### Surface energy, ionisation energy and electron affinity of films that contain oxygen

This table lists the surface energy, ionisation energy and electron affinity of 8 films that contain oxygen. The values were calculated with LDA in VASP.

\begin{tabular}{lrrrrr}
\hline
crystal & crystal structure & film & surface energy (J/m²) & ionisation energy (eV) & electron affinity (eV) \\
\hline
MgSiO3(10-11) & R-3 & 11.7 Å & 2.089 & 5.850 & 2.41 \\
SnSiO4(010) & Cmmm & 12.8 Å & 1.470 & 7.576 & 5.95 \\
MgO(001) & rock salt & 12.5 Å & 1.170 & 5.505 & 1.71 \\
CdO(10-10) & wurtzite & 15.5 Å & 0.983 & 5.887 & 5.77 \\
La2AlGaO6(11-20) & R-3 & 5.4 Å & 1.335 & 6.186 & 2.90 \\
LiTaO3(11-20) & R3c & 7.6 Å & 1.688 & 7.291 & 4.24 \\
LaYO3(010) & P2\_1/m & 7.5 Å & 1.355 & 4.523 & 1.60 \\
Sr3Ca2O5(010) & C2/m & 3.5 Å & 1.156 & 3.713 & 1.60 \\
\hline
\end{tabular}

Among these crystals, the ionisation energy is highest for SnSiO4(010), with 7.576 eV. It is lowest for Sr3Ca2O5(010), with 3.713 eV. In most cases, a higher ionisation energy goes with a larger electron affinity. One exception can be seen when La2AlGaO6(11-20) is compared with CdO(10-10). La2AlGaO6(11-20) has the higher ionisation energy, 6.186 eV against 5.887 eV. But its electron affinity is smaller, 2.90 eV against 5.77 eV. Compare MgSiO3(10-11) and CdO(10-10). Their ionisation energy is almost the same, 5.850 eV and 5.887 eV. Their electron affinity is not, with 2.41 eV for MgSiO3(10-11) and 5.77 eV for CdO(10-10).